### Crystals of two elements and their density and volume per atom

The following table gives the density and volume per atom of 10 crystals of two elements, as calculated with EAM in LAMMPS 22 Jul 2025. Values of the mean atomic mass were taken from the chemical formula and did not come from the calculations.

| crystal | mean atomic mass (u) | density (g/cm³) | volume per atom (Å³) |
|---|---|---|---|
| TaW (I4_1/amd) | 182 | 18.065 | 16.8 |
| W2Mo (CdI2 type) | 155 | 16.156 | 15.9 |
| Ta3Al (P6_3/mmc) | 142 | 13.026 | 18.2 |
| Ni5Pt (P2/m) | 81 | 12.002 | 11.3 |
| TaAg5 (C2/m) | 120 | 11.496 | 17.3 |
| CoPd (WC type) | 83 | 10.410 | 13.2 |
| FeNi3 (Pmmn) | 58 | 9.132 | 10.5 |
| CoCu (NiAs type) | 61 | 8.926 | 11.4 |
| Fe4Co (Fmmm) | 56 | 8.087 | 11.6 |
| AlCu3 (P6_3/mmc) | 54 | 7.805 | 11.6 |

- The volume per atom ranged from 10.5 Å³ for FeNi3 to 18.2 Å³ for Ta3Al.
- On the whole, the mean atomic mass increased with the volume per atom, so that crystals with a larger volume per atom mostly had a higher mean atomic mass.
- An exception to this tendency was Fe4Co: its volume per atom was larger than that of Ni5Pt (11.6 Å³ against 11.3 Å³), yet its mean atomic mass was lower (56 u against 81 u).
- Ta3Al and TaW also departed from the tendency: the volume per atom of Ta3Al was larger (18.2 Å³ compared with 16.8 Å³), but its mean atomic mass (142 u) was lower than the mean atomic mass of TaW (182 u).